A table of band gaps for crystals that contain zinc

This table gives calculated values of band gaps for 8 crystals that contain zinc. The calculations were done with HSE06 in VASP 6.6.1. The crystal structures used here had already been relaxed with PBEsol, which is a different method. Only the mean atomic mass column was not calculated in this way: it is taken from the formula.

```
crystal,structure,mean atomic mass (u),band gap (eV)
Mg3ZnO4,C2/m,25.3,5.08
ZnCdW2O8,P2,56.1,4.35
MgZnSe2,P6_3mc,61.9,2.79
MgZn2Te3,P3m1,89.6,2.30
ZnCdHgS3,P3m1,79.1,1.61
MgZnSe2,R-3m,61.9,1.24
Zn6Te5Se,P-3m1,92.4,0.00
HfZn,CsCl type,121.9,0.00
```

There is a tendency here: the higher the mean atomic mass, the smaller the band gap. It does not hold for every pair. Compare MgZn2Te3 with MgZnSe2 (R-3m). Although MgZn2Te3 has the higher mean atomic mass of the two (89.6 u and 61.9 u), its band gap of 2.30 eV is larger than the 1.24 eV of MgZnSe2 (R-3m).